Crystals that contain germanium compared by band gap and minimum optical phonon frequency

For each of 6 crystals that contain germanium the table gives band gap and minimum optical phonon frequency from PBE calculations run in GPAW.

```
crystal             band gap (eV)  min. optical phonon at Γ (cm⁻¹)
TaAlGe2O6 (P4/mmm)            1.2                          -250.25
SiGe (P2_1/m)                 0.5                            79.96
GeSnTe2 (R-3m)                0.2                           -61.31
Rh2SiGe (Pmn2_1)              0.0                            96.50
RuWGe2 (Heusler)              0.0                            68.25
NiPdGe2 (Pmm2)                0.0                            93.38
```

Crystals with a higher minimum optical phonon frequency tend to have a smaller band gap. An exception: SiGe has a higher minimum optical phonon frequency than GeSnTe2 (79.96 cm⁻¹ against -61.31 cm⁻¹), yet its band gap is larger (0.5 eV against 0.2 eV). The table lists imaginary phonon frequencies as negative numbers. Any such value means the structure is unstable in this form.